## Computed mean nearest-neighbour distance and band gap for crystals of space group R3m

Each row of the table belongs to one of 13 crystals of space group R3m and gives mean nearest-neighbour distance and band gap, calculated with r2SCAN in VASP 6.6.1.

| crystal | mean nearest-neighbour distance (Å) | band gap (eV) |
|---|---|---|
| Co2PtRu2Si10 | 2.348 | 0.00 |
| Si2GeSn2 | 2.542 | 0.00 |
| Al4PN3 | 1.940 | 0.00 |
| Co2PdRu2Si10 | 2.347 | 0.00 |
| AuSbTeSe | 2.882 | 0.00 |
| Al7Sb2As5 | 2.492 | 0.79 |
| ZnBeTeS | 2.344 | 1.34 |
| Cu2AgSn | 2.627 | 0.00 |
| HgSnCO | 2.093 | 0.00 |
| Co2NiRu2Si10 | 2.330 | 0.00 |
| HgPbS2 | 2.617 | 1.18 |
| Al3GaInP5 | 2.379 | 1.45 |
| BaSrTi2O6 | 2.074 | 2.48 |

AuSbTeSe shows the largest mean nearest-neighbour distance here (2.882 Å), Al4PN3 the smallest (1.940 Å). The band gap does not follow the mean nearest-neighbour distance in any clear way across these crystals.

Calculations of this kind do not show whether all of these crystals can be made, and some of them exist only on paper.